Calculations with r2SCAN, carried out in VASP, gave the ionisation energy, electron affinity and minimum direct gap of 10 films with (001) faces shown in the table.

```
crystal       crystal structure                    film  ionisation energy (eV)  electron affinity (eV)  minimum direct gap (eV)
AlN(001)                      –  8 Å, Al at the surface                   4.963                    1.12                    3.845
C(001)                     Ia-3         6.7 Å, H-capped                   3.684                    0.60                    3.082
Si3Sn(001)                 Cmcm         6.0 Å, H-capped                   4.939                    3.26                    1.676
MgS(001)              rock salt                  12.9 Å                   5.746                    2.35                    3.853
SnO2(001)                 Fd-3m                   6.7 Å                   6.520                    4.88                    1.638
ScNbO4(001)                P2/c                  10.1 Å                   7.017                    3.54                    3.474
SiO2(001)                  C2/c                  13.7 Å                   7.032                    4.38                    2.651
LuAgSe2(001)         P2_12_12_1                  20.1 Å                   6.077                    4.43                    1.648
LaAs(001)             rock salt                   9.3 Å                   3.791                    3.64                    0.147
YWN3(001)                  C2/c                   5.8 Å                   5.431                    3.42                    2.029
```

- The electron affinity was largest for SnO2(001) (4.88 eV) and smallest for C(001) (0.60 eV).
- In most cases, a larger minimum direct gap was accompanied by a smaller electron affinity.
- The trend was broken by MgS(001) and C(001): although the minimum direct gap was larger for MgS(001) (3.853 eV) than for C(001) (3.082 eV), the electron affinity of MgS(001) was larger, at 2.35 eV against 0.60 eV.
- The 3 crystals that contain oxygen had a mean electron affinity of 4.27 eV, compared with 2.69 eV for the remainder.